For 10 crystals of space group P4mm that contain ruthenium, the lattice parameter a and elastic constant C11 were calculated with r2SCAN using the unnamed code, and the results are given in the following table.

```
crystal    a (Å)  C11 (GPa)
TaAlCoRu   3.079      343.1
GaCoCuRu   2.928      238.1
CuPtIrRu   2.718      533.7
CuAgIrRu   2.739      390.4
TaAlNiRu   3.044      266.8
IrRuSiGe   2.897      423.9
AlCuIrRu   2.875      343.1
Al3CoNiRu  2.928      319.3
PtRhRu2    2.695      595.8
TiTaAlRu   2.955      324.1
```

No crystal in the table exceeded TaAlCoRu in lattice parameter a (3.079 Å), and none fell below PtRhRu2 (2.695 Å). The elastic constant C11 and the lattice parameter a generally moved in opposite directions: a higher elastic constant C11 mostly went with a smaller lattice parameter a.

Compared with GaCoCuRu, TaAlCoRu had a higher elastic constant C11, 343.1 GPa against 238.1 GPa, and yet a larger lattice parameter a, 3.079 Å against 2.928 Å, contrary to the tendency. For the 3 crystals in the table that contain tantalum, the lattice parameter a averaged 3.026 Å. The remaining crystals averaged 2.826 Å.